We have now calculated the bulk modulus and elastic constant C13 for 8 crystals of four elements, using PBEsol in the unnamed plane-wave code, and the results are collected in the table.

| crystal | structure | bulk modulus (GPa) | C13 (GPa) |
|---|---|---|---|
| AlGa5As5P | P3m1 | 72 | 30.96 |
| In5SbAs3P | R3m | 54 | 31.64 |
| LaSc2BiO6 | R3 | 126 | 70.53 |
| AlInCu2O4 | P-3m1 | 152 | 112.05 |
| Zn2AlInO5 | P6_3/mmc | 169 | 120.73 |
| TaNbAg2O6 | R3 | 172 | 133.30 |
| HfTiWC3 | P3m1 | 299 | 183.13 |
| Ta2Nb3MoC6 | P3m1 | 334 | 218.10 |

As a rough rule here, the higher the elastic constant C13, the higher the bulk modulus. The trend does not hold for In5SbAs3P compared with AlGa5As5P. With 31.64 GPa against 30.96 GPa, In5SbAs3P has the higher elastic constant C13, but its bulk modulus of 54 GPa is lower than that of AlGa5As5P, which is 72 GPa. None of the other crystals reaches the elastic constant C13 of Ta2Nb3MoC6, which is 218.10 GPa, and none goes below that of AlGa5As5P, which is 30.96 GPa.